Table of band gaps for crystals that contain cadmium

I calculated the band gaps of 8 crystals that contain cadmium with HSE06@PBE, using GPAW, and collected the results in the following table. All crystals had first been relaxed with PBE, and these structures were then used for the calculations. The mean atomic mass followed from the formula and was therefore not one of the calculated results.

```
crystal    structure  band gap (eV)  mean atomic mass (u)
Zn2CdSeS2       Imm2          2.076                    64
ZnCdTe2       P6_3mc          1.380                   108
Ta2Cd2O7       Fd-3m          3.534                    64
CdSnO3          Pnma          2.147                    56
CdSnO2            Cm          1.615                    66
MgCd3Se4       P-43m          1.756                    85
CaZnCdS3        P3m1          2.445                    52
Zn3CdTeS3       Pmm2          1.677                    67
```

At the top end, the band gap of Ta2Cd2O7 was 3.534 eV. At the bottom end was ZnCdTe2, with a band gap of 1.380 eV. I found that a higher mean atomic mass usually went together with a smaller band gap. MgCd3Se4 and CdSnO2 went against this. With 85 u, MgCd3Se4 had a higher mean atomic mass than CdSnO2, which had 66 u. Even so, the band gap of MgCd3Se4, 1.756 eV, was larger than that of CdSnO2, 1.615 eV.